## Density of states near the Fermi level, change in volume per atom and distance to the site's neighbours of point defects in crystals that contain titanium

We ran r2SCAN calculations in the unnamed code for 10 point defects in crystals that contain titanium. The table shows the resulting density of states near the Fermi level, change in volume per atom and distance to the site's neighbours.

| crystal | crystal structure | defect | DOS within 0.4 eV of the Fermi level (states/eV per atom) | change in volume (%) | mean distance to neighbours (Å) |
|---|---|---|---|---|---|
| ThTiB4 | Cmmm | 6.25% C | 0.24 | -1.3 | 1.87 |
| TiIrO4 | Cmmm | Al-doped, cell of 24 atoms | 0.34 | -2.3 | 1.91 |
| Hf2Ti3CN4 | R-3m | 25% B | 0.34 | 3.8 | 2.29 |
| TiAlCu2 | Heusler | 12.5% V | 0.43 | -0.3 | 2.60 |
| HfTi4N5 | R-3m | 20% S | 0.48 | 10.4 | 2.57 |
| TiNiSi2 | Pmmm | Co-doped, cell of 32 atoms | 0.50 | 0.1 | 2.59 |
| TiAu2 | I4/mmm | Cd-doped, cell of 27 atoms | 0.53 | 0.7 | 2.86 |
| Ti5Si3 | P6_3/mcm | Al-doped, cell of 48 atoms | 0.64 | 0.5 | 2.74 |
| Ti3C2F | P-4m2 | 12.5% N | 0.64 | -0.6 | 2.18 |
| Ti2Pd | I4/mmm | 5.56% Pt | 0.69 | 0.0 | 2.73 |

In this table, distance to the site's neighbours and density of states near the Fermi level tend to rise together. The tendency does not hold for TiAlCu2 with 12.5% V compared with Ti3C2F with 12.5% N. TiAlCu2 with 12.5% V has the larger distance to the site's neighbours, 2.60 Å against 2.18 Å. Its density of states near the Fermi level of 0.43 states/eV per atom is still lower than the 0.64 states/eV per atom of Ti3C2F with 12.5% N. The distance to the site's neighbours ranges from 1.87 Å for ThTiB4 with 6.25% C to 2.86 Å for Cd-doped TiAu2.